**Films that contain selenium: surface energy, ionisation energy and band gap**

The following table contains the surface energy, ionisation energy and band gap of 18 films that contain selenium. All values are calculated, using PBEsol in GPAW.

\begin{tabular}{lrrrrr}
\hline
crystal & crystal structure & film & surface energy (J/m²) & ionisation energy (eV) & band gap (eV) \\
\hline
BiSeCl(001) & Pnma & 11.2 Å & 0.097 & 5.932 & 1.6 \\
MgCd2Se3(100) & I-4m2 & 4.3 Å & 0.339 & 5.918 & 2.1 \\
AlAgSe2(110) & I-42d & 6.3 Å & 0.379 & 5.838 & 1.3 \\
LiInSe2(110) & I-42d & 6.3 Å & 0.451 & 5.751 & 1.8 \\
ZnCd2SeS2(010) & Imm2 & 12.1 Å & 0.442 & 5.725 & 1.4 \\
CdSe(110) & zinc blende & 8.6 Å & 0.337 & 5.701 & 1.4 \\
Zn3SeS2(010) & Imm2 & 5.8 Å & 0.561 & 5.686 & 1.9 \\
Bi2Se3(010) & Pnma & 4.1 Å & 0.272 & 5.633 & 1.1 \\
InAgSe2(110) & I-42d & 6.4 Å & 0.328 & 5.630 & 1.2 \\
Cd3TeSe2(11-20) & P3m1 & 8.8 Å & 0.285 & 5.540 & 1.3 \\
InCdAgSe3(010) & Cm & 10.7 Å & 0.324 & 5.457 & 0.9 \\
ZnSe2(110) & Pa-3 & 4.4 Å & 0.352 & 5.276 & 1.0 \\
LiAsSe2(010) & Cc & 10.8 Å & 0.181 & 5.211 & 0.8 \\
InCuSeS(010) & Cc & 11.9 Å & 0.439 & 5.061 & 0.5 \\
CdPbTeSe(11-20) & P3m1 & 9.2 Å & 0.176 & 4.823 & 1.3 \\
Pb3Te2Se(110) & I4/mmm & 9.5 Å & 0.262 & 4.463 & 0.6 \\
TlBiTeSe(11-20) & R3m & 6.5 Å & 0.477 & 4.418 & 0.2 \\
ZrSe2(100) & Pca2\_1 & 10.0 Å & 0.868 & 4.110 & 0.8 \\
\hline
\end{tabular}

There is a general tendency for the band gap to be larger in crystals whose ionisation energy is higher. Comparing AlAgSe2(110) with Zn3SeS2(010) gives a counterexample. The ionisation energy is higher for AlAgSe2(110) (5.838 eV against 5.686 eV), while the band gap is smaller (1.3 eV against 1.9 eV). The 4 crystals that contain tellurium have a mean ionisation energy of 4.811 eV, the remaining ones a mean of 5.495 eV. With values of 5.686 eV and 5.633 eV, Zn3SeS2(010) and Bi2Se3(010) hardly differ in ionisation energy. Their band gap, however, is 1.9 eV and 1.1 eV respectively.